Below are calculated values of the electron affinity, mean nearest-neighbour distance and ionisation energy for 10 films with (111) faces that contain fluorine. The method throughout was PBEsol, run in VASP.

\begin{tabular}{lrrrrr}
\hline
crystal & crystal structure & film & electron affinity (eV) & mean nearest-neighbour distance (Å) & ionisation energy (eV) \\
\hline
EuF2(111) & fluorite & 6.6 Å & 1.81 & 2.44 & 1.8 \\
SnF2(111) & fluorite & 10.0 Å & 2.70 & 2.39 & 5.7 \\
PbF2(111) & fluorite & 10.2 Å & 2.44 & 2.48 & 6.6 \\
Si4F(111) & – & 13 Å, H-capped, F at the surface & 5.91 & 2.06 & 6.6 \\
Ge4F(111) & – & 13 Å, H-capped, F at the surface & 6.88 & 2.17 & 7.0 \\
Ge3F(111) & – & 10 Å, H-capped, F at the surface & 6.89 & 2.10 & 7.1 \\
Ca3Br2F4(111) & – & 9 Å, Br at the surface & 3.14 & 2.45 & 7.5 \\
SrF2(111) & fluorite & 16.6 Å & 1.24 & 2.49 & 7.7 \\
CaF2(111) & fluorite & 15.6 Å & 1.27 & 2.34 & 8.1 \\
Ca3Cl2F4(111) & – & 9 Å, Cl at the surface & 2.94 & 2.42 & 8.5 \\
\hline
\end{tabular}

Of the crystals listed, SrF2(111) has the largest mean nearest-neighbour distance, at 2.49 Å, whilst Si4F(111) has the smallest, at 2.06 Å. Electron affinity and mean nearest-neighbour distance broadly run against each other here: a larger electron affinity usually comes with a smaller mean nearest-neighbour distance. Compare Ca3Br2F4(111) and CaF2(111). Although Ca3Br2F4(111) has the larger electron affinity (3.14 eV, with 1.27 eV for CaF2(111)), its mean nearest-neighbour distance is larger, at 2.45 Å against 2.34 Å.